Calculated minimum direct gaps of crystals of space group R-3m that contain nitrogen

Calculations with HSE06 in VASP 6.6.1 supply the minimum direct gaps of 9 crystals of space group R-3m that contain nitrogen, and these values make up the table below. The geometries were not optimized anew: they had been relaxed beforehand with PBEsol. The mean atomic mass in the table is not a result of the calculations. It follows directly from the chemical formula.

| crystal | minimum direct gap (eV) | mean atomic mass (u) |
|---|---|---|
| Ba2NCl | 1.888 | 81.03 |
| GaInN2 | 1.901 | 53.14 |
| ScInN2 | 3.768 | 46.95 |
| HfGe5N8 | 2.234 | 46.69 |
| YSc2InN4 | 2.680 | 43.71 |
| Y2ScGaN4 | 2.472 | 43.56 |
| InAlN2 | 3.614 | 42.45 |
| Ge5SnN8 | 2.639 | 42.42 |
| ScGaN2 | 4.277 | 35.67 |

A larger minimum direct gap is generally accompanied by a lower mean atomic mass in this table. One exception is ScInN2. Its minimum direct gap of 3.768 eV exceeds the 2.472 eV of Y2ScGaN4, while its mean atomic mass, at 46.95 u, is higher than that of Y2ScGaN4, at 43.56 u. The crystals Ba2NCl and GaInN2 have nearly the same minimum direct gap (1.888 eV and 1.901 eV) but clearly different mean atomic masses (81.03 u and 53.14 u). Grouping the table, we obtain a mean minimum direct gap of 3.299 eV for the 4 crystals that contain scandium and of 2.455 eV for all others. The minimum direct gap ranges from 1.888 eV for Ba2NCl to 4.277 eV for ScGaN2.